In this example, 9 films that contain silicon are compared. Their mean nearest-neighbour distance and surface energy were calculated with PET-OMAD-S, using UPET 0.3.1.

```
crystal	crystal structure	film	mean nearest-neighbour distance (Å)	surface energy (J/m²)
TaSi2(0001)	P6_422	11.0 Å	2.5545	2.3
Hf2Si(101)	I4/mcm	6.0 Å	2.6742	2.2
HfSiC2(11-20)	R3m	5.0 Å	1.9230	1.7
ZrSi2(001)	Cmcm	7.3 Å	2.5153	1.7
Pt4SiGe(010)	C2/m	4.0 Å	2.3864	1.7
YSi(100)	Cmcm	6.4 Å	2.6544	1.6
SrPt2Si(11-20)	P6_222	10.3 Å	2.4952	1.4
Si4Ge3SnC2(010)	Cm	7.3 Å	2.0372	1.2
In2SiS(11-20)	R3m	6.4 Å	2.5676	0.5
```

The lowest surface energy in this set, 0.5 J/m², belongs to In2SiS(11-20), and the highest surface energy, 2.3 J/m², belongs to TaSi2(0001). The mean nearest-neighbour distance does not follow the surface energy in any clear way for the crystals listed here.